Ionisation energy and band gap for films that contain aluminium

Calculated values of ionisation energy and band gap follow for 9 films that contain aluminium. Method: AM05. Program: SIESTA 5.4.2. The structures used here were relaxed in advance at the PBE level.

\begin{tabular}{lrrrr}
\hline
crystal & crystal structure & film & ionisation energy (eV) & band gap (eV) \\
\hline
AlGaSbAs(11-20) & R3m & 6.4 Å & 4.8 & 0.18 \\
AlAuO2(11-20) & P6\_3/mmc & 7.3 Å & 4.9 & 0.73 \\
Al2Ga3Sb5(11-20) & R3m & 8.8 Å & 4.5 & 0.79 \\
AlGa2InAs4(11-20) & R3m & 10.3 Å & 4.9 & 0.91 \\
Al2GaP3(11-20) & P3m1 & 7.8 Å & 5.4 & 1.31 \\
Ga3AlAs4(010) & Cm & 4.1 Å & 5.2 & 1.80 \\
AlInAs2(11-20) & R3m & 4.2 Å & 5.3 & 1.86 \\
AlH3(11-20) & R-3c & 6.7 Å & 6.2 & 2.02 \\
Al2O3(0001) & R-3c & 4.4 Å & 5.7 & 3.54 \\
\hline
\end{tabular}

The smallest band gap is that of AlGaSbAs(11-20), 0.18 eV. The largest is that of Al2O3(0001), 3.54 eV. The tendency is for the ionisation energy to be higher in crystals whose band gap is larger. Not every pair follows the tendency. Al2Ga3Sb5(11-20) has a larger band gap than AlGaSbAs(11-20) (0.79 eV and 0.18 eV), but its ionisation energy is lower (4.5 eV and 4.8 eV).